Computed lattice thermal conductivity at 300 K and formation energy for crystals of space group R-3m

The lattice thermal conductivity at 300 K and formation energy of 11 crystals of space group R-3m were calculated with PET-OMat-S in UPET, and the results are collected in the following table. No calculation is needed for the mean atomic mass, which follows from the composition given by the formula.

| crystal | lattice thermal conductivity at 300 K (W/(m K)) | mean atomic mass (u) | formation energy (eV/atom) |
|---|---|---|---|
| InTlS2 | 1.0 | 95.83 | −0.53 |
| K4BeAs2 | 1.0 | 45.04 | −0.42 |
| MgPbSe2 | 1.2 | 97.36 | −0.87 |
| Ba2PI | 1.3 | 108.13 | −1.50 |
| NaInSe2 | 1.4 | 73.94 | −0.80 |
| Ca2PBr | 2.1 | 47.76 | −1.63 |
| KYS2 | 4.2 | 48.03 | −1.91 |
| MgSnN2 | 12.5 | 42.76 | −0.31 |
| MgGeN2 | 16.5 | 31.24 | −0.38 |
| MgSiN2 | 40.8 | 20.10 | −0.95 |
| B6As | 108.9 | 19.97 | −0.14 |

Descending the group gives MgSiN2 40.8 W/(m K), MgGeN2 16.5 W/(m K), MgSnN2 12.5 W/(m K), that is, a lattice thermal conductivity at 300 K that diminishes with every step. Mean atomic mass and lattice thermal conductivity at 300 K are negatively correlated in this set: crystals whose mean atomic mass is higher mostly have a lower lattice thermal conductivity at 300 K.

The trend does not hold for NaInSe2 and K4BeAs2. Although the mean atomic mass of NaInSe2, 73.94 u, is higher than that of K4BeAs2, 45.04 u, the lattice thermal conductivity at 300 K of NaInSe2 (1.4 W/(m K)) is higher than that of K4BeAs2 (1.0 W/(m K)). Likewise, Ba2PI combines a higher mean atomic mass than InTlS2 (108.13 u versus 95.83 u) with a higher lattice thermal conductivity at 300 K (1.3 W/(m K) versus 1.0 W/(m K)). For MgSiN2 and B6As, the mean atomic mass is almost the same (20.10 u versus 19.97 u), whereas the lattice thermal conductivity at 300 K differs clearly (40.8 W/(m K) versus 108.9 W/(m K)).